The change in volume per atom and substitution energy of 8 point defects in crystals that contain indium were calculated with LDA by means of VASP 6.6.1. The values are reported in the table below.

| crystal | crystal structure | defect | change in volume (%) | substitution energy (eV) |
|---|---|---|---|---|
| InPt5Si | P4/mmm | Sb-doped, cell of 28 atoms | 2.6 | 1.866 |
| InN | wurtzite | C-doped, cell of 36 atoms | 0.4 | 3.649 |
| GaIn2N3 | P3m1 | Pb-doped, cell of 36 atoms | 2.7 | 2.446 |
| In2S3 | R-3c | Hg-doped, cell of 30 atoms | 0.3 | 2.288 |
| GaInSb2 | R3m | Sn-doped, cell of 28 atoms | -0.4 | 0.465 |
| GaInSbAs | P3m1 | P-doped, cell of 36 atoms | -0.6 | 0.130 |
| ScAlInN3 | P3m1 | Sn-doped, cell of 24 atoms | -0.1 | 1.033 |
| Ga2InAsP2 | P3m1 | N-doped, cell of 24 atoms | -4.1 | 1.072 |

At one end of the range lies C-doped InN, with a substitution energy of 3.649 eV, and at the other end lies P-doped GaInSbAs, with a substitution energy of 0.130 eV. The substitution energy tends to be higher where the change in volume per atom is larger. The tendency does not hold for Sn-doped GaInSb2 and N-doped Ga2InAsP2. Here Sn-doped GaInSb2 has the larger change in volume per atom (-0.4 %, against -4.1 % for N-doped Ga2InAsP2), but its substitution energy, 0.465 eV, is lower than the 1.072 eV found for N-doped Ga2InAsP2. Of the crystals listed, 3 contain nitrogen. Their mean substitution energy is 2.376 eV, against 1.164 eV for the others.

In each case the defect is neutral, and the energy is calculated for atoms exchanged with the pure elements.